Computed electronic permittivity, bulk modulus and mean nearest-neighbour distance for crystals that contain oxygen

Calculated values of electronic permittivity, bulk modulus and mean nearest-neighbour distance for 6 crystals that contain oxygen are collected in the table. The calculations used PBEsol in VASP 6.6.1.

```json
[
  {"crystal": "HfZn2GeO6 (R3)", "electronic relative permittivity": 4.681, "bulk modulus (GPa)": 212.2, "mean nearest-neighbour distance (Å)": 1.9356},
  {"crystal": "YScAl2O6 (P-3m1)", "electronic relative permittivity": 4.005, "bulk modulus (GPa)": 194.9, "mean nearest-neighbour distance (Å)": 1.9214},
  {"crystal": "SrTiO3 (I4/mcm)", "electronic relative permittivity": 6.372, "bulk modulus (GPa)": 181.9, "mean nearest-neighbour distance (Å)": 2.0880},
  {"crystal": "GaBiSeO6 (P312)", "electronic relative permittivity": 5.664, "bulk modulus (GPa)": 151.5, "mean nearest-neighbour distance (Å)": 1.9004},
  {"crystal": "KBaNbPbO6 (F-43m)", "electronic relative permittivity": 5.719, "bulk modulus (GPa)": 145.3, "mean nearest-neighbour distance (Å)": 2.1851},
  {"crystal": "SiGeO4 (C222_1)", "electronic relative permittivity": 2.580, "bulk modulus (GPa)": 16.1, "mean nearest-neighbour distance (Å)": 1.6490}
]
```

Crystals with a higher electronic permittivity mostly have a larger mean nearest-neighbour distance as well, though not without exceptions. Compare SrTiO3 with KBaNbPbO6: SrTiO3 has the higher electronic permittivity, 6.372 against 5.719, and still its mean nearest-neighbour distance (2.0880 Å) is smaller than that of KBaNbPbO6 (2.1851 Å). KBaNbPbO6 shows the largest mean nearest-neighbour distance here (2.1851 Å), SiGeO4 the smallest (1.6490 Å).